# Results for point defects in crystals that contain tin: distance to the site's neighbours, change in volume per atom and maximum gap near the Fermi level

The table lists the distance to the site's neighbours, change in volume per atom and maximum gap near the Fermi level of 9 point defects in crystals that contain tin, which we calculate with r2SCAN in the unnamed code.

| crystal | crystal structure | defect | mean distance to neighbours (Å) | change in volume (%) | max. gap near the Fermi level (eV) |
|---|---|---|---|---|---|
| Cu2ZnSnS4 | I-4 | Se-doped, cell of 40 atoms | 2.49 | -0.05 | 0.710 |
| Sr2SnO4 | Cmce | Ga-doped, cell of 28 atoms | 1.99 | -2.00 | 3.667 |
| Cu2ZnSnSe4 | I-4 | Y-doped, cell of 32 atoms | 2.71 | 0.95 | 0.344 |
| GeSn3O8 | C2/m | Sb-doped, cell of 48 atoms | 2.01 | 0.96 | 1.486 |
| CaSnO3 | R-3 | Pb-doped, cell of 40 atoms | 2.19 | 0.99 | 3.169 |
| SnO2 | rutile | 12.5% Pd | 2.02 | -1.43 | 1.415 |
| Si2Ge3Sn | Cm | Sb-doped, cell of 36 atoms | 2.62 | 1.26 | 0.431 |
| ScAuSn | half-Heusler | 12.5% Y | 2.87 | 1.43 | 0.221 |
| ZnSnP2 | I-42d | 10% In | 2.55 | 2.16 | 1.115 |

The table shows a tendency for the maximum gap near the Fermi level to decrease as the distance to the site's neighbours increases. Pb-doped CaSnO3 departs from this tendency. Its distance to the site's neighbours is larger than that of Sb-doped GeSn3O8 (2.19 Å against 2.01 Å), but its maximum gap near the Fermi level is larger (3.169 eV against 1.486 eV).